**Volume per atom, formation energy and density for a set of crystals of the CsCl type**

For 12 crystals of the CsCl type, the table gives the volume per atom, formation energy and density as obtained from PET-MAD-S 1.6 calculations carried out with UPET. The column with the mean atomic mass is taken from the formula of each crystal rather than computed.

```
crystal,volume per atom (Å³),formation energy (eV/atom),density (g/cm³),mean atomic mass (u)
TaRu,15.682,-0.350,14.931,141.0
AlPt,14.520,-0.987,12.698,111.0
LaHg,29.663,-0.557,9.503,169.8
PbTe,31.855,-0.252,8.726,167.4
RuSi,12.373,-0.659,8.666,64.6
TiRh,14.807,-0.791,8.454,75.4
InTe,28.461,-0.118,7.072,121.2
LaCd,30.089,-0.371,6.935,125.7
GaSb,23.193,0.276,6.855,95.7
LaZn,26.225,-0.317,6.468,102.1
TiZn,15.317,-0.230,6.139,56.6
InSi,20.686,0.585,5.736,71.5
```

Of the crystals listed, PbTe has the largest volume per atom, 31.855 Å³, and RuSi the smallest, 12.373 Å³. As a rule, though not always, a crystal with a higher mean atomic mass also has a larger volume per atom. AlPt and InSi go against this trend. AlPt has the higher mean atomic mass of the two (111.0 u against 71.5 u), yet its volume per atom, 14.520 Å³, is smaller than that of InSi, 20.686 Å³. Only one element differs between the members of the series LaZn 26.225 Å³, LaCd 30.089 Å³, LaHg 29.663 Å³, moving down a group, and the volume per atom goes up at some steps and down at others. The 3 crystals that contain lanthanum have a mean volume per atom of 28.659 Å³, compared with 19.655 Å³ for the rest.